The elastic constant C44, elastic constant C12, mean nearest-neighbour distance and Poisson's ratio of 7 crystals of two elements were computed at the PET-OMat-S level with UPET. The table below gives the results.

```
crystal            C44 (GPa)  C12 (GPa)  mean nearest-neighbour distance (Å)  Poisson's ratio
Cu7Au (Fm-3m)          65.32     127.04                                 2.62           0.3625
GeO2 (P3_221)          34.72      18.31                                 1.77           0.2054
CoRh (P-3m1)           97.42     137.55                                 2.51           0.2719
GeSe2 (I-42d)          14.09      -1.34                                 2.40           0.2062
Si7C (P-43m)           79.59      69.91                                 2.14           0.2368
YTl3 (Cu3Au type)      19.37      35.82                                 3.38           0.3347
NiAg (R-3m)            41.83      99.54                                 2.71           0.3327
```

Across the table, the elastic constant C44 ranged from 14.09 GPa for GeSe2 to 97.42 GPa for CoRh. Where the elastic constant C44 was higher, the elastic constant C12 was usually higher too. An exception appeared between GeO2 and YTl3. The elastic constant C44 was 34.72 GPa for GeO2 and 19.37 GPa for YTl3, but the elastic constant C12 was 18.31 GPa and 35.82 GPa, so the elastic constant C12 of GeO2 was lower.